The table lists the formation energy and mean nearest-neighbour distance of 8 crystals that contain sulfur, calculated with PBEsol in Quantum ESPRESSO. The mean atomic mass requires no calculation of the crystal. It follows from the formula alone. These calculations leave open whether all the crystals can be made, and a number of them exist only on paper.

```
crystal	structure	formation energy (eV/atom)	mean atomic mass (u)	mean nearest-neighbour distance (Å)
La4Te2SO3	C222	-2.644	89.1	2.615
Ba2Hf7S16	R-3	-1.693	81.5	2.567
PdSeS	Pca2_1	-0.292	72.5	2.278
Ge5Se4S	R-3m	-0.246	71.1	2.750
ZnAg2SnS4	I-42m	-0.386	66.0	2.388
LiLaW2S8	I-4	-0.790	64.2	2.317
FeCo3S8	R-3	-0.569	40.8	2.216
Mg2SeS	R-3m	-1.367	39.9	2.641
```

The mean nearest-neighbour distance ranges from 2.216 Å for FeCo3S8 to 2.750 Å for Ge5Se4S. No tendency connects the mean atomic mass with the mean nearest-neighbour distance among these crystals.